Calculations with PBEsol, run in VASP, supplied the maximum gap near the Fermi level, distance to the site's neighbours and change in volume per atom of the 10 point defects in crystals that contain barium collected in the table below.

| crystal | crystal structure | defect | max. gap near the Fermi level (eV) | mean distance to neighbours (Å) | change in volume (%) |
|---|---|---|---|---|---|
| BaMg2P2 | P-3m1 | 11.1% Rb | 1.147 | 3.291 | 0.38 |
| BaSnO3 | cubic perovskite | K-doped, cell of 35 atoms | 0.745 | 2.977 | −0.19 |
| BaMg2Bi2 | P-3m1 | 16.7% Sn | 0.572 | 2.896 | −0.52 |
| Ba2LiInO4 | P4/mmm | 25% La | 1.513 | 2.713 | 0.06 |
| BaSi2 | Pnma | Ga-doped, cell of 24 atoms | 0.394 | 2.625 | −0.22 |
| BaSnF6 | R-3 | Bi-doped, cell of 32 atoms | 3.190 | 2.137 | 4.83 |
| BaSrTi2O6 | Amm2 | In-doped, cell of 30 atoms | 2.249 | 2.115 | 3.36 |
| Ba2SrHf3O9 | Cmmm | 11.1% F | 3.536 | 2.074 | 1.03 |
| Ba3HfTi2O9 | Amm2 | 5.56% N | 1.616 | 2.008 | 0.45 |
| Ba2SrTi3O9 | Amm2 | 11.1% N | 0.938 | 1.995 | 2.06 |

As a rule, crystals with a larger maximum gap near the Fermi level here also have a larger change in volume per atom, though the pattern is not without exceptions. The comparison between Ba2LiInO4 with 25% La and Ba2SrTi3O9 with 11.1% N breaks the pattern. The maximum gap near the Fermi level is 1.513 eV for Ba2LiInO4 with 25% La and 0.938 eV for Ba2SrTi3O9 with 11.1% N, but the change in volume per atom of Ba2LiInO4 with 25% La, 0.06 %, is smaller than the 2.06 % found for Ba2SrTi3O9 with 11.1% N.